**Comparing outward shift of the neighbours and maximum shift of a host atom among point defects in crystals that contain sulfur**

The table summarizes PET-OMat-S+D3(BJ) results from UPET for the outward shift of the neighbours and maximum shift of a host atom of 16 point defects in crystals that contain sulfur.

| crystal | crystal structure | defect | mean outward shift of neighbours (Å) | max. shift of a host atom (Å) |
|---|---|---|---|---|
| PtSnSeS3 | P3m1 | S vacancy (site 2 of 3), cell of 23 atoms | -0.004 | 0.77 |
| Cd4TeSeS2 | Pm | Cd-on-Te antisite, cell of 32 atoms | -0.012 | 0.76 |
| Zn3CdS4 | P3m1 | S vacancy (site 1 of 4), cell of 31 atoms | -0.210 | 0.70 |
| Cd6TeSe2S3 | Cm | Se vacancy (site 1 of 2), cell of 35 atoms | -0.346 | 0.69 |
| Bi2Sb2Te5S | C2/m | S-on-Sb antisite, cell of 30 atoms | 0.123 | 0.45 |
| Hf2TiS6 | C2/m | S vacancy (next to 1 Hf and 2 Ti), cell of 26 atoms | 0.329 | 0.36 |
| ZnCd3S4 | P3m1 | Cd vacancy (site 3 of 3), −2.4% biaxial strain in the (0001) plane, cell of 31 atoms | -0.266 | 0.31 |
| Ga4SeS3 | P3m1 | S vacancy (site 2 of 3), cell of 31 atoms | -0.199 | 0.20 |
| Ga3InSe3S | P3m1 | In-on-S antisite, cell of 32 atoms | 0.113 | 0.14 |
| Zn3Se2S | P3m1 | Se-on-S antisite, cell of 24 atoms | 0.079 | 0.10 |
| Cd6Se5S | P3m1 | S-on-Se antisite (site 4 of 5), cell of 36 atoms | -0.089 | 0.10 |
| HfSnS4 | P-3m1 | Hf vacancy, cell of 23 atoms | -0.035 | 0.06 |
| Hf2SeS3 | P3m1 | Se vacancy, cell of 23 atoms | 0.044 | 0.05 |
| W3MoSe3S5 | Cm | S vacancy (site 5 of 5), cell of 23 atoms | -0.009 | 0.04 |
| Hf3Se5S | P3m1 | Se-on-S antisite, cell of 36 atoms | 0.036 | 0.04 |
| Mo4Te3S5 | P3m1 | Te vacancy (site 1 of 3), cell of 35 atoms | 0.004 | 0.03 |

The maximum shift of a host atom spans from 0.03 Å for the Te vacancy in Mo4Te3S5 up to 0.77 Å for the S vacancy in PtSnSeS3. The maximum shift of a host atom does not follow the outward shift of the neighbours in any clear way across this set. Splitting the table helps here: the 5 crystals that contain cadmium average 0.51 Å in maximum shift of a host atom, the remaining ones 0.20 Å.